# Computed Fermi velocities of crystals that contain cobalt

The values of Fermi velocities in the table come from PBE calculations in VASP on 10 crystals that contain cobalt. The crystal structures stem from an earlier LDA relaxation. Unlike the other columns, the mean atomic mass depends only on the formula.

| crystal | mean Fermi velocity (×10⁵ m/s) | mean atomic mass (u) |
|---|---|---|
| Mn2FeCo (Pmmm) | 2.254 | 56 |
| CoNiCuPt (Pmmm) | 2.636 | 94 |
| LaCo2Ge (R-3m) | 2.883 | 82 |
| MnFeCo (P3m1) | 2.930 | 57 |
| AlCo (CsCl type) | 3.398 | 43 |
| CoNiSiGe (P4mm) | 3.559 | 55 |
| Ga2CoRu (P4/mmm) | 4.000 | 75 |
| CoGe (NiAs type) | 5.244 | 66 |
| MnCo2Si (Heusler) | 5.382 | 50 |
| CoGeTe2 (C2/m) | 5.704 | 97 |

Sorting by the mean atomic mass leaves the Fermi velocity without any clear pattern.